**Calculated maximum zone-centre phonon frequency without LO shift, elastic constant C44, lattice parameter a and formation energy for crystals with the Heusler structure that contain copper**

Each of the 13 crystals with the Heusler structure that contain copper in this table has its maximum zone-centre phonon frequency without LO shift, elastic constant C44, lattice parameter a and formation energy given, calculated with PET-OMat-S in UPET 0.3.1.

```
crystal	max. phonon at Γ, no LO shift (cm⁻¹)	C44 (GPa)	a (Å)	formation energy (eV/atom)
TiNi2Cu	253	102.0	5.795	-0.2895
Ga2CoCu	190	67.9	5.894	-0.1003
CoCuAg2	192	71.5	6.178	0.3588
Al2CoCu	312	106.8	5.832	-0.3687
GaCu2Ir	206	76.1	5.969	0.0218
Al2CuAg	222	17.8	6.209	-0.0151
Cu2AgSn	156	47.4	6.365	0.0492
GaCu2Au	169	37.0	6.123	-0.0824
TiCu2Ag	234	80.7	6.122	-0.0004
Cu2PdSn	181	62.8	6.234	-0.1455
Ti2CuMo	236	58.7	6.227	-0.1153
CuAgAu2	156	39.3	6.419	-0.0076
Cu2AgGe	165	24.1	6.164	0.0991
```

Crystals with a higher elastic constant C44 mostly have a higher maximum zone-centre phonon frequency without LO shift too. Al2CuAg and Cu2AgSn are one counterexample. The elastic constant C44 of Cu2AgSn (47.4 GPa) is higher than that of Al2CuAg (17.8 GPa), but the maximum zone-centre phonon frequency without LO shift of Cu2AgSn (156 cm⁻¹) is lower than that of Al2CuAg (222 cm⁻¹).